## Table of crystals that contain gallium: shear modulus and density

This table covers 18 crystals that contain gallium. For each, the shear modulus and density were computed with PET-OMAD-S. UPET was used.

| crystal | structure | shear modulus (GPa) | density (g/cm³) |
|---|---|---|---|
| Al2Ga3InP6 | Cm | 39.9 | 3.7 |
| Y6GaInN8 | C2/m | 75.4 | 6.4 |
| AlGa2SbAs2 | P3m1 | 32.9 | 4.9 |
| Al2GaAs2P | I-4m2 | 38.0 | 3.8 |
| AlGaInB5N8 | Pm | 106.7 | 4.8 |
| AlGa2In5P8 | Pm | 33.1 | 4.4 |
| Ga6SbAs2P3 | P3m1 | 35.6 | 4.9 |
| Ga2BP3 | Cc | 63.9 | 4.0 |
| AlGa2As3 | Cmc2_1 | 36.1 | 4.8 |
| GaAl3As4 | P-4m2 | 36.5 | 4.1 |
| BaZnGaPt | R3m | 20.4 | 8.1 |
| AlGa2In2Sb5 | C222_1 | 23.2 | 5.4 |
| GaIn3Bi2As2 | R3m | 17.7 | 6.5 |
| YGa2Pd | Cmmm | 31.8 | 7.3 |
| GaPt6As | P4/mmm | 51.0 | 18.2 |
| LiGaS2 | I-42d | 21.6 | 3.0 |
| CaZn2Ga2 | P4/nmm | 30.9 | 5.6 |
| Sc3GaInN5 | Cm | 116.0 | 5.8 |

No clear tendency links the density to the shear modulus in these data. At the top of the range in shear modulus stands Sc3GaInN5, with 116.0 GPa. At the bottom stands GaIn3Bi2As2, with 17.7 GPa.